## Electron affinity and ionisation energy across a set of single layers

The table below lists the calculated electron affinity and ionisation energy of 11 single layers, obtained with MS2 in VASP. All calculations start from structures that had already been relaxed with PBEsol.

```
crystal  electron affinity (eV)  ionisation energy (eV)
BN                          1.0                    5.90
AlB3N4                      1.3                    5.68
AlBN2                       1.8                    5.45
PbO                         2.0                    4.80
Al3BN4                      2.2                    5.44
SrPSe3                      3.3                    6.10
In2TeS                      3.5                    5.37
ZnHgBr4                     4.6                    6.95
TiBr3                       4.7                    5.57
BiSbSe3                     4.9                    5.62
BiSbS3                      5.1                    5.96
```

We find no consistent pattern linking the electron affinity to the ionisation energy in this table. The ionisation energy spans from 4.80 eV for PbO up to 6.95 eV for ZnHgBr4.